# Calculated surface energy and mean nearest-neighbour distance of films with (100) faces that contain gold

This table gathers calculated values of the surface energy and mean nearest-neighbour distance for 13 films with (100) faces that contain gold. All of them come from PET-OMat-S calculations run in UPET 0.3.1.

| crystal | crystal structure | film | surface energy (J/m²) | mean nearest-neighbour distance (Å) |
|---|---|---|---|---|
| Cu5Au2(100) | C2/m | 4.4 Å | 1.253 | 2.55 |
| Au3Pd2(100) | C2/m | 8.1 Å | 1.234 | 2.79 |
| TiAu3(100) | I4/mmm | 8.5 Å | 1.216 | 2.77 |
| CoAuSi2(100) | Pmn2_1 | 5.2 Å | 1.176 | 2.28 |
| Al4CuAu(100) | I422 | 12.3 Å | 1.002 | 2.56 |
| Au5Pt(100) | C2/m | 21.2 Å | 0.761 | 2.88 |
| CuAuSn(100) | I4/mmm | 8.1 Å | 0.754 | 2.68 |
| CeAuSb2(100) | P4/nmm | 8.8 Å | 0.696 | 2.94 |
| InAu3(100) | Pmmn | 9.6 Å | 0.560 | 2.94 |
| NaCdAu2Ge2(100) | Imm2 | 4.3 Å | 0.460 | 2.66 |
| CoAuGe2(100) | Pmn2_1 | 7.3 Å | 0.434 | 2.38 |
| In2Au(100) | P4/nmm | 7.1 Å | 0.340 | 2.85 |
| CsAuBr3(100) | I4/mmm | 11.9 Å | 0.063 | 2.76 |

The values for surface energy and mean nearest-neighbour distance appear unrelated in this table.